**Computed formation energy and minimum optical phonon frequency of crystals that contain vanadium**

This table covers 15 crystals that contain vanadium. Their formation energy and minimum optical phonon frequency were obtained from calculations with PBEsol in the unnamed code.

| crystal | structure | formation energy (eV/atom) | min. optical phonon at Γ (cm⁻¹) |
|---|---|---|---|
| VS | NiAs type | -1.0597 | 208.0 |
| Ti7VC4 | R3m | -0.6851 | 205.9 |
| VCrB4 | Pmma | -0.5875 | 157.0 |
| Hf3VN4 | Pm-3m | -1.6554 | 134.2 |
| V8Pt | I4/mmm | -0.2124 | 129.7 |
| V2CdO6 | C2/m | -2.1377 | 98.3 |
| V4Pd5 | I4/mmm | -0.2041 | 93.4 |
| VNiPt | Pmmm | -0.4454 | 83.6 |
| TaVSi2 | P-6m2 | 0.3180 | 83.3 |
| Ti4V2CN | P-3m1 | -0.6228 | -27.0 |
| VPb2O4 | I4/mmm | -1.6540 | -44.8 |
| Hf2VO6 | P-3m1 | -2.9973 | -91.9 |
| V2MoO8 | Cmm2 | -2.1684 | -121.3 |
| Ta2VRu2N5 | P-6m2 | -0.4640 | -151.9 |
| NaVSO2 | P4/mmm | -1.6583 | -428.7 |

The formation energy is highest for TaVSi2, with 0.3180 eV/atom, and lowest for Hf2VO6, with -2.9973 eV/atom. Across the table, the formation energy and the minimum optical phonon frequency vary without a recognizable connection. Hf3VN4 and NaVSO2 have nearly the same formation energy (-1.6554 eV/atom and -1.6583 eV/atom) but clearly different values of the minimum optical phonon frequency, at 134.2 cm⁻¹ and -428.7 cm⁻¹. A negative entry in the phonon table stands for an imaginary frequency. Such a frequency means that the structure, in this form, is not stable.